### Crystals of four elements: calculated formation energy and effective hole mass

The table below lists the formation energy and effective hole mass of 16 crystals of four elements, calculated with PBE+D3(BJ) in VASP 6.6.1.

```
crystal,formation energy (eV/atom),hole mass (mₑ)
SiGePb2C4 (P3m1),0.97,0.15
Ga6Te2Se3S (P321),-0.49,0.19
Bi4TeSeS4 (Cm),-0.37,0.24
Ga5InSe4S2 (Cm),-0.58,0.25
Bi4TeSe2S3 (Cm),-0.37,0.26
Sc3BiTe5Se (Cm),-0.90,0.27
La3ScGa2Te9 (P31m),-0.90,0.57
CuSbPCl (P3m1),-0.17,0.65
W3MoS6O2 (Cm),-1.14,0.71
LiBiBr2Cl2 (Cmmm),-1.28,0.72
W3MoSe4S4 (Pm),-0.77,0.79
WMoTeSe3 (C2/m),-0.50,1.13
BiSbBr2O2 (Imma),-1.27,1.27
AlGaBi2O6 (R3),-1.90,1.64
TiSb2H2O6 (P-3m1),-1.22,2.41
LiSiH3O3 (Pna2_1),-1.40,2.94
```

The highest formation energy in the table, 0.97 eV/atom, is found for SiGePb2C4. At the other end, AlGaBi2O6 has the lowest formation energy, -1.90 eV/atom. In this set, a larger effective hole mass generally comes with a lower formation energy, although the relation is not strict.

The rule does not hold for every pair. Although CuSbPCl has the larger effective hole mass (0.65 mₑ, compared with 0.25 mₑ for Ga5InSe4S2), its formation energy of -0.17 eV/atom is higher than the -0.58 eV/atom of Ga5InSe4S2. If we split the table into crystals that contain oxygen and those that do not, the 5 in the first group have a mean formation energy of -1.39 eV/atom and the rest a mean of -0.49 eV/atom.

Calculations of this kind do not show whether all of these crystals can be made, and some of them exist only on paper.